# Calculated mean nearest-neighbour distance, elastic constant C44, longitudinal speed of sound and maximum zone-centre phonon frequency without LO shift of crystals of space group R-3m that contain copper

The table below lists the mean nearest-neighbour distance, elastic constant C44, longitudinal speed of sound and maximum zone-centre phonon frequency without LO shift of 12 crystals of space group R-3m that contain copper, all calculated with PET-OMAD-S in UPET 0.3.1.

\begin{tabular}{lrrrr}
\hline
crystal & mean nearest-neighbour distance (Å) & C44 (GPa) & longitudinal speed of sound (km/s) & max. phonon at Γ, no LO shift (cm⁻¹) \\
\hline
TaCu & 2.7596 & 66.39 & 4.14 & 207.10 \\
NiCu & 2.4684 & 59.58 & 5.55 & 290.54 \\
TiCu & 2.6565 & 47.42 & 4.80 & 233.98 \\
Al4CuIr & 2.5074 & 37.29 & 5.17 & 310.47 \\
Al3Cu & 2.6358 & 26.89 & 5.39 & 321.64 \\
CuSbS2 & 2.5677 & 24.73 & 4.47 & 266.80 \\
GaCuO2 & 1.8791 & 24.20 & 6.13 & 696.27 \\
K3Cu3As2 & 2.7367 & 17.75 & 3.34 & 290.62 \\
K3Cu3P2 & 2.6505 & 14.91 & 3.60 & 372.52 \\
InCuO2 & 1.9123 & 13.15 & 5.25 & 651.03 \\
K3Cu3Sb2 & 2.8992 & 13.11 & 2.88 & 250.26 \\
Ba2CuBrO2 & 2.3169 & 10.72 & 3.52 & 639.71 \\
\hline
\end{tabular}

In this set, no crystal exceeds GaCuO2 in longitudinal speed of sound (6.13 km/s), and none falls below K3Cu3Sb2 (2.88 km/s). There is a general tendency for the longitudinal speed of sound to be lower where the mean nearest-neighbour distance is larger. One exception is TiCu: its mean nearest-neighbour distance of 2.6565 Å is larger than that of Ba2CuBrO2 (2.3169 Å), but its longitudinal speed of sound, 4.80 km/s, is higher than the 3.52 km/s of Ba2CuBrO2. Likewise, NiCu and InCuO2 do not follow the general pattern: the mean nearest-neighbour distance is larger for NiCu (2.4684 Å) than for InCuO2 (1.9123 Å), while the longitudinal speed of sound is higher for NiCu (5.55 km/s) than for InCuO2 (5.25 km/s). For the 3 crystals that contain potassium, the longitudinal speed of sound averages 3.27 km/s. The other crystals in the table average 4.94 km/s. It is instructive to look at Al3Cu and K3Cu3P2. Their mean nearest-neighbour distance hardly differs (2.6358 Å, 2.6505 Å), but the longitudinal speed of sound of Al3Cu is 5.39 km/s and that of K3Cu3P2 is 3.60 km/s. A clear group trend appears in K3Cu3P2 3.60 km/s, K3Cu3As2 3.34 km/s, K3Cu3Sb2 2.88 km/s, where the longitudinal speed of sound decreases step by step as one element moves down its group.